Calculated minimum optical phonon frequency, bulk modulus and shear modulus of crystals that contain magnesium

We calculated the minimum optical phonon frequency, bulk modulus and shear modulus of 9 crystals that contain magnesium. The calculations used PET-OMat-S and were run in UPET.

\begin{tabular}{lrrr}
\hline
crystal & min. optical phonon at Γ (cm⁻¹) & bulk modulus (GPa) & shear modulus (GPa) \\
\hline
Ca2MgZnI2N2 (Cmm2) & 51.8 & 37.5 & 12.2 \\
MgZnHg3Te5 (Imm2) & 21.4 & 34.5 & 14.4 \\
Mg5Se4S (R3m) & 35.2 & 46.1 & 15.7 \\
MgSc4CdSe8 (F-43m) & 63.8 & 57.5 & 20.1 \\
Mg2Zn4SeS5 (P3m1) & 36.1 & 59.9 & 25.6 \\
MgZnFeNi (Pmm2) & 98.4 & 93.7 & 37.0 \\
CaMgAl8Co2 (Cmmm) & 73.7 & 64.5 & 37.5 \\
GdMgFe4 (F-43m) & 128.7 & 57.8 & 47.5 \\
MgTi2CoO6 (R3) & 168.2 & 164.0 & 73.0 \\
\hline
\end{tabular}

The minimum optical phonon frequency ranges from 21.4 cm⁻¹ for MgZnHg3Te5 to 168.2 cm⁻¹ for MgTi2CoO6. Crystals with a higher minimum optical phonon frequency mostly have a higher shear modulus as well. Ca2MgZnI2N2 and Mg5Se4S go against this. Ca2MgZnI2N2 has a higher minimum optical phonon frequency (51.8 cm⁻¹ against 35.2 cm⁻¹), yet its shear modulus is lower (12.2 GPa against 15.7 GPa).